Change in volume per atom and maximum gap near the Fermi level for a set of point defects in crystals that contain silicon

Values of change in volume per atom and maximum gap near the Fermi level were computed with r2SCAN in VASP 6.6.1 for 10 point defects in crystals that contain silicon. They are listed below.

```
crystal	crystal structure	defect	change in volume (%)	max. gap near the Fermi level (eV)
Si5Ge	Cmc2_1	25% P	-1.1	0.20
Mg2Si	antifluorite	P-doped, cell of 24 atoms	-1.0	0.25
SiGe2	P3m1	4.17% Sb	1.7	0.28
ZnSiAs2	I-42d	Sb-doped, cell of 32 atoms	2.8	0.68
Si9Ge	Cm	P-doped, cell of 30 atoms	-0.9	0.80
GeSiC2	P-4m2	As-doped, cell of 32 atoms	4.6	0.80
Si4SnC5	P3m1	B-doped, cell of 40 atoms	-1.7	1.47
HfSiO4	Cmmm	Y-doped, cell of 24 atoms	3.1	2.75
Si3Ge3N8	Pm	S-doped, cell of 28 atoms	4.9	2.92
ScTaSi2O8	I-4m2	In-doped, cell of 36 atoms	5.5	3.93
```

A larger maximum gap near the Fermi level usually goes together with a larger change in volume per atom in this table. B-doped Si4SnC5 has a larger maximum gap near the Fermi level than SiGe2 with 4.17% Sb (1.47 eV against 0.28 eV), but its change in volume per atom is smaller (-1.7 % against 1.7 %). The change in volume per atom is largest for In-doped ScTaSi2O8 (5.5 %) and smallest for B-doped Si4SnC5 (-1.7 %).